Calculation of defect formation energy, maximum shift of a host atom and outward shift of the neighbours for point defects in crystals that contain nitrogen

In the table, calculated values of the defect formation energy, maximum shift of a host atom and outward shift of the neighbours are given for 7 point defects in crystals that contain nitrogen. The calculations were performed with SevenNet at the SevenNet-l3i5 level.

```
crystal     crystal structure                                               defect  defect formation energy (eV)  max. shift of a host atom (Å)  mean outward shift of neighbours (Å)
AlGa2In3N6                 Cm           Ga vacancy (site 2 of 2), cell of 35 atoms                           7.0                          0.339                                 0.263
AlGaInN3                 P3m1           Ga vacancy (site 2 of 2), cell of 35 atoms                           7.2                          0.324                                 0.245
AlIn2N3                Cmc2_1                  In-on-Al antisite, cell of 36 atoms                           3.3                          0.222                                 0.216
Ga2PN                    P3m1     Ga-on-P antisite (site 3 of 3), cell of 36 atoms                           1.6                          0.244                                 0.063
ZrHfN2                   C2/m  N vacancy (next to 2 Hf and 4 Zr), cell of 31 atoms                           3.1                          0.033                                 0.003
Ti2NbN3                I4/mmm  N vacancy (next to 4 Nb and 2 Ti), cell of 29 atoms                           1.5                          0.046                                -0.024
Ga5InN6                  P3m1            N vacancy (site 5 of 6), cell of 35 atoms                           4.3                          0.170                                -0.081
```

Of all entries, the Ga vacancy in AlGa2In3N6 has the largest outward shift of the neighbours and the N vacancy in Ga5InN6 the smallest, with 0.263 Å and -0.081 Å respectively. Where the outward shift of the neighbours is larger, the maximum shift of a host atom is mostly larger too. A departure from this tendency is seen for the N vacancy in ZrHfN2 and the N vacancy in Ga5InN6. Although the outward shift of the neighbours of the N vacancy in ZrHfN2 (0.003 Å) is larger than that of the N vacancy in Ga5InN6 (-0.081 Å), its maximum shift of a host atom is smaller, at 0.033 Å against 0.170 Å.

The defects are treated as neutral, and their energies refer to atoms exchanged with the pure elements.